# Crystals of space group R3c: Poisson's ratio, transverse speed of sound and bulk modulus

Here the Poisson's ratio, transverse speed of sound and bulk modulus of 6 crystals of space group R3c are shown. Each value was calculated in SevenNet 0.13.0, with SevenNet-0 as the method.

| crystal | Poisson's ratio | transverse speed of sound (km/s) | bulk modulus (GPa) |
|---|---|---|---|
| VIrO3 | 0.402 | 2.23 | 212.2 |
| ZnSnO3 | 0.330 | 3.15 | 169.2 |
| YCrO3 | 0.295 | 3.45 | 136.0 |
| YGaO3 | 0.295 | 3.25 | 129.8 |
| AlInO3 | 0.284 | 3.69 | 161.3 |
| ScAlO3 | 0.281 | 4.89 | 184.1 |

The lowest bulk modulus in this set, 129.8 GPa, belongs to YGaO3, and the highest bulk modulus, 212.2 GPa, belongs to VIrO3. If the bulk modulus and the Poisson's ratio of the crystals are compared, no clear pattern is found.